Band gap and minimum optical phonon frequency in crystals that contain magnesium

We calculated the band gap and minimum optical phonon frequency of 15 crystals that contain magnesium. The method was PBE. The program was the unnamed code. The results are collected in the table below.

```
crystal    structure  band gap (eV)  min. optical phonon at Γ (cm⁻¹)
MgZn2WO6        I4/m            1.6                          -256.31
MgZnCd2S4       Pmmm            0.3                           -88.86
Mg3As2         Pn-3m            0.5                           -45.45
MgSn3       P6_3/mmc            0.0                            24.60
MgTl2As2        R-3m            0.0                            31.36
MgAlAu2     P6_3/mmc            0.0                            38.46
MgZnTe2          R3m            1.3                            40.20
MgS2        P6_3/mmc            0.9                            46.23
MgGa2Sb2        R-3m            0.0                            53.08
MgAgP          P-62m            0.0                            58.64
MgTiTlAg       F-43m            0.0                            84.33
Mg6Zn2CN      P4/mmm            0.0                            93.40
MgGeN2        Pna2_1            2.6                           159.55
Mg2SiO4       spinel            4.8                           191.94
MgSiN2           R3m            1.5                           203.69
```

The minimum optical phonon frequency and the band gap do not follow each other in any clear way. Knowing one does not tell you the other in this table. Band gaps from PBE are usually on the small side. Measurements tend to give larger values. A phonon frequency can come out imaginary. In this table such a frequency is shown with a minus sign. So a negative entry means that this form of the structure is not stable.